Substitution energy and maximum gap near the Fermi level of oxygen-doped crystals that contain nitrogen

All values in the table are calculated. They cover the substitution energy and maximum gap near the Fermi level of 7 oxygen-doped crystals that contain nitrogen and come from r2SCAN runs in VASP 6.6.1.

| crystal | crystal structure | defect | substitution energy (eV) | max. gap near the Fermi level (eV) |
|---|---|---|---|---|
| MnCN2 | R-3m | O-doped, cell of 32 atoms | 0.28 | 1.8 |
| Zn4Si3GeN8 | P1 | O-doped, cell of 32 atoms | 0.10 | 3.2 |
| Al2GaN3 | C222 | O-doped, cell of 24 atoms | −0.34 | 3.2 |
| Al4GaInN6 | Cm | O-doped, cell of 48 atoms | −0.45 | 2.6 |
| YSc2In2N5 | Imm2 | O-doped, cell of 30 atoms | −2.30 | 1.5 |
| ScAlInN3 | P-3m1 | O-doped, cell of 48 atoms | −2.33 | 1.4 |
| YN | rock salt | O-doped, cell of 32 atoms | −3.17 | 0.6 |

In most cases a crystal with a higher substitution energy also has a larger maximum gap near the Fermi level. Compare O-doped MnCN2 and O-doped Al2GaN3: 0.28 eV against −0.34 eV for the substitution energy, but 1.8 eV against 3.2 eV for the maximum gap near the Fermi level, so the maximum gap near the Fermi level of O-doped MnCN2 is smaller despite its higher substitution energy. Only neutral defects are considered, and atoms are exchanged with the pure elements.